Calculated band gaps of crystals of space group Cmmm that contain oxygen

We report the band gaps of 8 crystals of space group Cmmm that contain oxygen, calculated at the PBEsol+U level with VASP 6.6.1. The calculations employ structures relaxed in advance with PBE. The mean atomic mass is not a calculated quantity but follows directly from the chemical formula.

```
crystal    band gap (eV)  mean atomic mass (u)
VRuO4              0.000                    36
VWO4               0.000                    50
IrMoO4             0.000                    59
NbVO4              0.000                    35
TiSiO4             1.529                    23
NaLaTi2O6          2.060                    35
NaLaZr2O6          2.596                    44
NaLaHf2O6          2.895                    61
```

The mean atomic mass and the band gap do not appear to be related in any systematic way here. Among the 3 crystals that contain lanthanum, the mean band gap is 2.517 eV. The remaining crystals have a mean of 0.306 eV. The band gap grows consistently through NaLaTi2O6 2.060 eV, NaLaZr2O6 2.596 eV, NaLaHf2O6 2.895 eV, a sequence in which only one element changes, down a single group.